### Calculated density of states near the Fermi level and formation energy for crystals of space group Pnnm

This log entry collects the density of states near the Fermi level and formation energy of 10 crystals of space group Pnnm, calculated at the PBEsol level in VASP.

```
crystal  DOS within 0.2 eV of the Fermi level (states/eV per atom)  formation energy (eV/atom)
CoPdSn2                                                       0.55                       −0.28
NiAs2                                                         0.41                       −0.30
NiCuGe2                                                       0.38                       −0.15
CuAgSn2                                                       0.34                       −0.01
CuAuSn2                                                       0.32                       −0.14
CoSb2                                                         0.31                       −0.22
MgSi2B2                                                       0.25                        0.15
RuBi2                                                         0.25                        0.10
Pt2B                                                          0.25                       −0.25
Zn2C                                                          0.10                        0.63
```

Range of density of states near the Fermi level: from 0.10 states/eV per atom for Zn2C up to 0.55 states/eV per atom for CoPdSn2. Set side by side, formation energy and density of states near the Fermi level mostly run against each other, a higher formation energy going with a lower density of states near the Fermi level. Not every pair follows the tendency. The formation energy of CuAgSn2 is higher than that of Pt2B (−0.01 eV/atom versus −0.25 eV/atom), while its density of states near the Fermi level of 0.34 states/eV per atom is higher than the 0.25 states/eV per atom of Pt2B. Those that contain tin, 3 in number, average a density of states near the Fermi level of 0.40 states/eV per atom. For the other crystals the mean is 0.28 states/eV per atom.